Using PW91 in GPAW, we calculated the band gap and mean nearest-neighbour distance of 14 crystals of three elements, and the results are collected in the table below. Unlike the other columns, the mean atomic mass was not calculated but simply read off the chemical formula.

| crystal | structure | band gap (eV) | mean atomic mass (u) | mean nearest-neighbour distance (Å) |
|---|---|---|---|---|
| Pb2TeSe | P4/mmm | 0.2 | 155.24 | 3.194 |
| AlInBi2 | R3m | 0.0 | 139.94 | 2.823 |
| GaAuTe2 | R3m | 0.0 | 130.47 | 2.692 |
| SnClF | P4/nmm | 2.5 | 57.72 | 2.684 |
| InCuTe2 | I-42d | 0.0 | 108.39 | 2.665 |
| TiAlSi | Fdd2 | 0.0 | 34.31 | 2.631 |
| In2AsP | R3m | 0.0 | 83.88 | 2.602 |
| BaAgF3 | cubic perovskite | 0.3 | 60.44 | 2.475 |
| In3As2N | Imm2 | 0.0 | 84.72 | 2.356 |
| CsCdH3 | cubic perovskite | 0.0 | 49.67 | 2.336 |
| AlBAs2 | P3m1 | 0.2 | 46.91 | 2.221 |
| AlTlO2 | Fd-3m | 2.2 | 65.84 | 2.154 |
| MgZnO2 | P4/mmm | 1.5 | 30.42 | 2.140 |
| YAlO3 | R-3c | 5.1 | 32.78 | 1.974 |

For mean nearest-neighbour distance, Pb2TeSe sits at the upper end of the table with 3.194 Å and YAlO3 at the lower end with 1.974 Å. Where the mean atomic mass is higher, the mean nearest-neighbour distance is usually larger as well.

One pair that breaks the pattern is AlTlO2 and TiAlSi. Although AlTlO2 has a higher mean atomic mass (65.84 u, compared with 34.31 u for TiAlSi), its mean nearest-neighbour distance is smaller (2.154 Å, compared with 2.631 Å). In3As2N and SnClF break the pattern too: In3As2N has the higher mean atomic mass (84.72 u against 57.72 u), yet its mean nearest-neighbour distance, at 2.356 Å, is smaller than that of SnClF (2.684 Å).